Density and formation energy of crystals of four elements

Listed here are 8 crystals of four elements with their density and formation energy, all calculated at the LDA level using VASP 6.6.1.

\begin{tabular}{lrrr}
\hline
crystal & structure & density (g/cm³) & formation energy (eV/atom) \\
\hline
HfTi2N2O & I4mm & 8.839 & -2.3882 \\
MgSn2I3Br3 & P-31m & 4.958 & -1.0802 \\
LaYB8C4 & I4/mmm & 4.793 & 0.0664 \\
Li2S3N2O3 & C2 & 2.472 & -0.7091 \\
ZrReTe2S2 & P-6m2 & 7.552 & -0.7123 \\
ZrHfAl4C5 & R3m & 5.700 & -0.4423 \\
ZrTi2TaSi4 & Pmmm & 6.623 & -0.5252 \\
Sr6SiGeO2 & P4/mmm & 4.525 & -1.5748 \\
\hline
\end{tabular}

The formation energy and the density do not appear to be related here in any clear way. Of the crystals listed, 3 contain oxygen. Their mean formation energy is -1.5574 eV/atom, compared with -0.5387 eV/atom for the rest.